Listed below are 8 films with (010) faces with their mean nearest-neighbour distance and surface energy, all calculated with PET-OMat-S in UPET.

| crystal | crystal structure | film | mean nearest-neighbour distance (Å) | surface energy (J/m²) |
|---|---|---|---|---|
| CrB4(010) | Pnnm | 5.4 Å | 1.754 | 4.0 |
| CoNiB2(010) | Pmc2_1 | 3.9 Å | 1.859 | 2.3 |
| PtRhO4(010) | Cmmm | 9.6 Å | 1.978 | 1.0 |
| TaVO5(010) | P2_1/m | 9.3 Å | 1.806 | 0.7 |
| Ca2ZnPt(010) | Amm2 | 4.2 Å | 2.704 | 0.6 |
| LaAu(010) | Cmcm | 5.7 Å | 3.047 | 0.5 |
| Ga4Sb2AsP(010) | Cm | 10.3 Å | 2.478 | 0.5 |
| InAs(010) | rock salt | 8.2 Å | 2.755 | 0.4 |

Among all entries, CrB4(010) shows the highest surface energy (4.0 J/m²) and InAs(010) the lowest (0.4 J/m²). In general, a larger mean nearest-neighbour distance goes with a lower surface energy in this table. CoNiB2(010) and TaVO5(010) run against this tendency: CoNiB2(010) has the larger mean nearest-neighbour distance of the two (1.859 Å against 1.806 Å), yet its surface energy is higher (2.3 J/m² against 0.7 J/m²).